### The formation energy and volume per atom of crystals that contain nitrogen from calculation

Each of the 9 crystals that contain nitrogen in the table has been treated with PBEsol in Quantum ESPRESSO, and the formation energy and volume per atom given there are the results of these calculations.

```json
[
  {"crystal": "YSc2AlN4", "structure": "C2/m", "formation energy (eV/atom)": -1.6975, "volume per atom (Å³)": 11.4},
  {"crystal": "CaSiN2", "structure": "I-42d", "formation energy (eV/atom)": -1.3887, "volume per atom (Å³)": 11.9},
  {"crystal": "Hf2NbVN4", "structure": "P-6m2", "formation energy (eV/atom)": -1.5150, "volume per atom (Å³)": 10.4},
  {"crystal": "Sc2GaN3", "structure": "Immm", "formation energy (eV/atom)": -1.4239, "volume per atom (Å³)": 10.6},
  {"crystal": "ScGaN2", "structure": "P4/nmm", "formation energy (eV/atom)": -1.1184, "volume per atom (Å³)": 10.4},
  {"crystal": "ZrSi2N4", "structure": "spinel", "formation energy (eV/atom)": -1.1053, "volume per atom (Å³)": 10.0},
  {"crystal": "TaCrN2", "structure": "Pmm2", "formation energy (eV/atom)": -0.9568, "volume per atom (Å³)": 9.3},
  {"crystal": "AlGa3SbPN2", "structure": "Cm", "formation energy (eV/atom)": -0.1805, "volume per atom (Å³)": 17.2},
  {"crystal": "AlB2P2N", "structure": "Imm2", "formation energy (eV/atom)": -0.3902, "volume per atom (Å³)": 11.5}
]
```

The highest formation energy in the table, -0.1805 eV/atom, belongs to AlGa3SbPN2, whereas YSc2AlN4 has the lowest, -1.6975 eV/atom. No clear relation between formation energy and volume per atom emerges from this table. Of the crystals listed, 3 contain aluminium. Their mean formation energy is -0.7561 eV/atom, against -1.2513 eV/atom for the remainder.